We used SIESTA 5.4.2 with vdW-DF to calculate the band gap and volume per atom of 10 crystals of space group C2/m. The table shows what came out. Unlike the other columns, the mean atomic mass is taken from the formula and not from the calculations.

| crystal | band gap (eV) | mean atomic mass (u) | volume per atom (Å³) |
|---|---|---|---|
| Li2TaMn3O8 | 0.00 | 35 | 11.49 |
| Li2VMn3O8 | 0.00 | 26 | 10.58 |
| Li2NbMn3O8 | 0.00 | 29 | 11.47 |
| CaHfAu8Sb4 | 0.00 | 163 | 22.91 |
| Li2Mn3SbO8 | 0.00 | 31 | 11.70 |
| Cu2P2O7 | 0.34 | 27 | 11.76 |
| V2Mn2O7 | 0.60 | 29 | 13.16 |
| MgV2O6 | 2.47 | 25 | 13.76 |
| Mg6ZnCdO8 | 2.57 | 28 | 10.63 |
| Al2O3 | 4.59 | 20 | 9.86 |

For the 5 crystals in the table that contain manganese, the mean band gap comes to 0.12 eV. For all the others it is 1.99 eV. Most of the time, the crystals whose mean atomic mass is higher are the ones whose band gap is smaller. One case that goes against this is V2Mn2O7 compared with Li2VMn3O8. With a mean atomic mass of 29 u against 26 u, V2Mn2O7 has the higher mean atomic mass, but its band gap of 0.60 eV is larger than the 0.00 eV of Li2VMn3O8.